## Table of work function and density of states near the Fermi level for films with (11-20) faces

The table holds calculated work function and density of states near the Fermi level for 9 films with (11-20) faces. The method was r2SCAN, and the program was GPAW. Before these calculations, the structures had been relaxed with PBE.

```
crystal	crystal structure	film	work function (eV)	DOS within 0.2 eV of the Fermi level (states/eV per atom)
NbN(11-20)	WC type	14.8 Å	4.152	0.329
TaP(11-20)	WC type	11.6 Å	4.172	0.353
TaAl(11-20)	R-3m	8.8 Å	3.779	0.637
CaAlSi(11-20)	P-6m2	10.5 Å	4.181	0.405
SrAlGe(11-20)	P-6m2	4.3 Å	3.501	0.926
TiAl(11-20)	WC type	5.8 Å	3.465	0.522
HfGa(11-20)	WC type	10.9 Å	3.214	0.719
Si4GePb(11-20)	P3m1	4.1 Å	4.689	0.514
TaVC(11-20)	P3m1	6.1 Å	3.592	0.900
```

The work function ranges from 3.214 eV for HfGa(11-20) to 4.689 eV for Si4GePb(11-20). There is a trend. A larger work function tends to go with a lower density of states near the Fermi level.

Compare Si4GePb(11-20) and NbN(11-20). The work function is larger for Si4GePb(11-20), 4.689 eV against 4.152 eV. Still, the density of states near the Fermi level of Si4GePb(11-20) is higher, 0.514 states/eV per atom against 0.329 states/eV per atom. SrAlGe(11-20) and TiAl(11-20) have nearly the same work function, 3.501 eV and 3.465 eV. Their density of states near the Fermi level differs clearly: 0.926 states/eV per atom against 0.522 states/eV per atom.